### Crystals of two elements: calculated mean nearest-neighbour distance and effective hole mass

For 7 crystals of two elements we calculated the mean nearest-neighbour distance and effective hole mass with PBE+U, using VASP, and the results are collected in the table below.

| crystal | mean nearest-neighbour distance (Å) | hole mass (mₑ) |
|---|---|---|
| CaF2 (rutile) | 2.272 | 4.8 |
| MgF2 (rutile) | 2.010 | 3.1 |
| CuCl (zinc blende) | 2.362 | 0.9 |
| Cu2O (Pn-3m) | 1.854 | 0.7 |
| CuBr (zinc blende) | 2.494 | 0.6 |
| CuI (zinc blende) | 2.656 | 0.5 |
| ZnTe (zinc blende) | 2.667 | 0.2 |

The mean nearest-neighbour distance tends to run against the effective hole mass, being smaller for most crystals whose effective hole mass is larger. CaF2 and Cu2O go against this tendency: with an effective hole mass of 4.8 mₑ, CaF2 exceeds Cu2O (0.7 mₑ) in this respect, yet its mean nearest-neighbour distance, 2.272 Å, is larger than that of Cu2O, 1.854 Å. At one end of the range sits CaF2, whose effective hole mass is 4.8 mₑ, and at the other end sits ZnTe, with 0.2 mₑ.